### Computed mean nearest-neighbour distance and density for crystals that contain palladium

For this table we took 10 crystals that contain palladium and ran PBE calculations in SIESTA to get their mean nearest-neighbour distance and density. Unlike the other columns, the mean atomic mass needed no calculation, since the formula fixed it.

| crystal | structure | mean atomic mass (u) | mean nearest-neighbour distance (Å) | density (g/cm³) |
|---|---|---|---|---|
| NiPd2PtSiGe3 | Pm | 89.1 | 2.46 | 9.36 |
| PdRuSi4 | R-3m | 53.3 | 2.47 | 5.54 |
| HgPd2Se3 | P-3m1 | 108.4 | 2.57 | 8.38 |
| Fe2Co3Pd3 | P-4m2 | 76.0 | 2.59 | 9.69 |
| LiCuPd2 | Heusler | 70.8 | 2.60 | 8.68 |
| ZnNiAuPd | P4_222 | 106.9 | 2.63 | 12.43 |
| Cu2PdSn | F-43m | 88.1 | 2.72 | 9.45 |
| CuPd2Sn | P2_1/m | 98.8 | 2.72 | 10.26 |
| PdRh3 | Cu3Au type | 103.8 | 2.73 | 12.01 |
| NiPd3 | Cu3Au type | 94.5 | 2.73 | 10.92 |

- As a tendency rather than a strict rule, the crystals with the larger mean nearest-neighbour distances also had the higher densities.
- An exception we marked was HgPd2Se3. Its mean nearest-neighbour distance of 2.57 Å was larger than the 2.46 Å of NiPd2PtSiGe3, but its density of 8.38 g/cm³ came out lower than the 9.36 g/cm³ of NiPd2PtSiGe3.
- We saw the same thing again with NiPd3 and ZnNiAuPd. Of the two, NiPd3 had the larger mean nearest-neighbour distance (2.73 Å versus 2.63 Å), and still it had the lower density, 10.92 g/cm³ versus 12.43 g/cm³.
- For NiPd2PtSiGe3 and PdRuSi4 the mean nearest-neighbour distance was practically the same (2.46 Å and 2.47 Å), while the density was not, with 9.36 g/cm³ for NiPd2PtSiGe3 and 5.54 g/cm³ for PdRuSi4.